# Results for crystals that contain iron: elastic constant C44, net spin moment per atom and Young's modulus

Here I collect 16 crystals that contain iron together with their elastic constant C44, net spin moment per atom and Young's modulus. All values come from my own r2SCAN calculations in the unnamed code.

| crystal | structure | C44 (GPa) | net moment per atom (μB) | Young's modulus (GPa) |
|---|---|---|---|---|
| AlFeAu2O4 | R-3m | 31 | 0.62 | 167.2 |
| ZnFeCo2 | Heusler | 149 | 1.38 | 188.9 |
| Fe6Ge2B | P-62m | 110 | 1.53 | 219.1 |
| Sr2FeBiO6 | Fm-3m | 78 | 0.50 | 199.7 |
| FeMo | CsCl type | 101 | 1.07 | 195.4 |
| FeCu3S4 | P-43m | 20 | 0.38 | 59.0 |
| Ba2Fe2Se2Cl2O | I4/mmm | 29 | 0.89 | 55.8 |
| Fe7RhRe4Si4 | P-43m | 120 | 0.76 | 174.4 |
| FeCu3Se4 | P-43m | 17 | 0.38 | 45.1 |
| Mn2FeC6N6 | P-31m | 52 | 0.67 | 82.4 |
| Mn2FeP6C6 | P-31m | 21 | 0.13 | 81.8 |
| FeNiPd2 | P4/mmm | 108 | 1.21 | 209.3 |
| Sc2Zn4FeGe2 | I4/mmm | 58 | 0.24 | 129.9 |
| FeCo | CsCl type | 147 | 2.42 | 292.6 |
| Ba2Fe2Se2OF2 | I4/mmm | 41 | 0.89 | 92.2 |
| Fe3As | Cu3Au type | 92 | 2.14 | 176.4 |

Where the elastic constant C44 is higher, the Young's modulus is mostly higher as well. Not every pair fits. For Fe7RhRe4Si4 and Sr2FeBiO6 the elastic constant C44 is 120 GPa and 78 GPa, the Young's modulus 174.4 GPa and 199.7 GPa, so Fe7RhRe4Si4 has the lower Young's modulus in spite of its higher elastic constant C44. The mean Young's modulus is 64.4 GPa for the 3 crystals that contain selenium and 167.4 GPa for all others. Whether all of these crystals can actually be made is not something these calculations reveal, and some are known only on paper.